**Work function and density of states near the Fermi level of films with (001) faces**

All values of work function and density of states near the Fermi level in this table come from WC calculations performed with SIESTA on 13 films with (001) faces. Before these calculations, the structures had been relaxed with PBE.

| crystal | crystal structure | film | work function (eV) | DOS within 0.2 eV of the Fermi level (states/eV per atom) |
|---|---|---|---|---|
| AlCo(001) | P2_13 | 9.2 Å | 4.4 | 1.2 |
| In2Ni3Sb2(001) | C2/m | 15.4 Å | 4.3 | 0.6 |
| MnFe2CoNi2(001) | P2/m | 18.3 Å | 4.7 | 0.7 |
| ScAu2(001) | I4/mmm | 4.4 Å | 4.3 | 0.8 |
| W2MoSi6(001) | C2/m | 8.9 Å | 3.9 | 0.5 |
| VW2Si6(001) | Fmmm | 13.6 Å | 4.3 | 0.5 |
| Ti2Ag(001) | I4/mmm | 12.1 Å | 3.5 | 1.6 |
| PtSi(001) | Pnma | 6.0 Å | 4.7 | 0.5 |
| NiS2(001) | Pnma | 5.5 Å | 5.1 | 0.6 |
| WSiGe(001) | C2/m | 18.3 Å | 4.8 | 0.4 |
| NiPdGe(001) | P4/nmm | 12.6 Å | 4.3 | 0.2 |
| ScHf4N5(001) | I4/m | 9.0 Å | 1.9 | 0.3 |
| PtSn4(001) | Ccce | 13.1 Å | 4.2 | 0.5 |

The smallest work function is found for ScHf4N5(001) (1.9 eV), the largest work function for NiS2(001) (5.1 eV). For these entries, knowing the work function does not allow the density of states near the Fermi level to be judged in any clear way.